**Calculated ionisation energy and band gap of films that contain silicon**

The table lists the ionisation energy and band gap of 13 films that contain silicon, all calculated with HSE06@PBE in GPAW 26.7.0. The geometries used here came from an earlier relaxation with PBEsol.

```
crystal,crystal structure,film,ionisation energy (eV),band gap (eV)
SiGeO4(110),I4_1md,8.6 Å,9.84,4.874
CaLi2SiO4(100),I-42m,12.6 Å,8.21,5.636
ZrSi3O8(010),Cmmm,9.5 Å,7.99,4.487
Al2SiGeO7(010),Cm,3.9 Å,7.10,2.962
Si3N4(0001),P6_3/m,5.8 Å,7.07,3.728
ZnSiN2(11-20),P3m1,6.1 Å,6.39,2.753
Si3Ge(11-20),P3m1,"3.9 Å, H-capped",6.01,3.667
MgSiN2(11-20),R3m,9.2 Å,5.62,2.877
GeSiC2(11-20),R3m,"9.5 Å, H-capped",5.35,3.058
SiGe2Sn(110),I-42d,"4.1 Å, H-capped",5.30,2.535
Mg2Si(110),antifluorite,11.2 Å,4.24,0.736
ZrSiC2(11-20),P6_3mc,6.7 Å,3.95,1.644
SrCaSi(010),Pnma,9.8 Å,3.03,0.689
```

In most cases, a higher ionisation energy went with a larger band gap. ZnSiN2(11-20) and GeSiC2(11-20) went against this. With an ionisation energy of 6.39 eV, ZnSiN2(11-20) exceeded GeSiC2(11-20), at 5.35 eV, yet the band gap of ZnSiN2(11-20) was 2.753 eV and thus smaller than the 3.058 eV of GeSiC2(11-20).